Data memo: band gaps of crystals that contain germanium

The table lists the band gaps of 12 crystals that contain germanium, calculated with HSE06@PBE in GPAW. The crystal structures were relaxed beforehand with a different method, PBEsol. The column for mean atomic mass follows directly from each formula and involves no calculation of the crystal.

```
crystal        structure  mean atomic mass (u)  band gap (eV)
Ge6Te3Se2S          C2/m                  84.0            0.4
Si2GeC        I2_12_12_1                  35.2            1.3
SiGe5C6             P31m                  38.6            1.3
GeSnTe2               Cm                 111.6            0.5
MgGeN2            Pna2_1                  31.2            4.1
SiGe3              P-4m2                  61.5            0.9
Ge3Sn2Te3S2           Cm                  90.2            0.4
BeGeP2             I-42d                  35.9            1.5
ZrGeO3              Amm2                  42.4            3.5
Ge2Pb4TeSe4S        Amm2                 120.8            0.7
Ba2SiGeF12          C2/m                  37.7            8.5
HfSiGe2O8           C2/m                  40.0            4.2
```

Sorting by mean atomic mass shows a tendency: a higher mean atomic mass is usually paired with a smaller band gap. HfSiGe2O8 departs from the tendency relative to Si2GeC: a higher mean atomic mass (40.0 u against 35.2 u) with a larger band gap (4.2 eV against 1.3 eV). Ge2Pb4TeSe4S also runs against the tendency. Its mean atomic mass is higher than that of Ge6Te3Se2S (120.8 u against 84.0 u), yet its band gap is larger than that of Ge6Te3Se2S (0.7 eV against 0.4 eV). Averaged over the 4 crystals that contain tellurium, the band gap is 0.5 eV. Over the remaining crystals it is 3.2 eV.